# Results for crystals of space group C2/m: densities

This page collects calculated densities for 10 crystals of space group C2/m. The calculations used PET-OMAD-S as implemented in UPET. Mean atomic masses come directly from the formulas, not from the calculations.

```
crystal	density (g/cm³)	mean atomic mass (u)
CoNiSi4	5.027	38
Sc3GaN4	5.039	33
InAlN2	6.636	42
Cd4Te3Se	7.315	114
V2Zn2O7	4.346	31
Zr2ZnAl2Ni	6.065	60
Mg5ZnO6	4.147	24
Sc3AlN4	4.319	27
RuGe	9.679	87
Sc3InN4	5.524	38
```

The highest density in the table belongs to RuGe (9.679 g/cm³), the lowest to Mg5ZnO6 (4.147 g/cm³). Sorting by mean atomic mass roughly sorts by density too: a higher mean atomic mass mostly goes with a higher density. Compare CoNiSi4 and Sc3GaN4: the mean atomic mass of CoNiSi4 is higher (38 u against 33 u), while its density of 5.027 g/cm³ is lower than the 5.039 g/cm³ of Sc3GaN4.